Films with (110) faces that contain hydrogen: surface energy and band gap

12 films with (110) faces that contain hydrogen, each with its surface energy and band gap. The numbers come from my PBE calculations in GPAW.

| crystal | crystal structure | film | surface energy (J/m²) | band gap (eV) |
|---|---|---|---|---|
| NiH(110) | rock salt | 10.5 Å | 1.570 | 0.000 |
| LuH2(110) | fluorite | 3.5 Å | 1.136 | 0.000 |
| InHO2(110) | Pmn2_1 | 13.6 Å | 0.843 | 1.388 |
| LiH(110) | rock salt | 5.7 Å | 0.774 | 3.335 |
| LiCuH2(110) | I-42d | 6.0 Å | 0.552 | 1.657 |
| NaH(110) | rock salt | 3.4 Å | 0.404 | 2.861 |
| NaLiSiH6(110) | F-43m | 5.0 Å | 0.326 | 2.200 |
| Rb2KScH6(110) | Fm-3m | 6.5 Å | 0.246 | 3.019 |
| KBH4(110) | F-43m | 7.1 Å | 0.214 | 5.018 |
| Na4H3F(110) | P4/mmm | 9.6 Å | 0.206 | 3.443 |
| CsH(110) | CsCl type | 10.9 Å | 0.149 | 2.053 |
| RbNaHI(110) | P4mm | 6.1 Å | 0.069 | 3.187 |

The surface energy ranges from 0.069 J/m² for RbNaHI(110) to 1.570 J/m² for NiH(110). Where the band gap is larger, the surface energy is mostly lower. Compare LiH(110) and CsH(110). The band gap of LiH(110) is larger (3.335 eV against 2.053 eV), but its surface energy, 0.774 J/m², is higher than that of CsH(110), 0.149 J/m². Averaged over the 4 crystals that contain sodium, the surface energy is 0.251 J/m². For the others it is 0.685 J/m².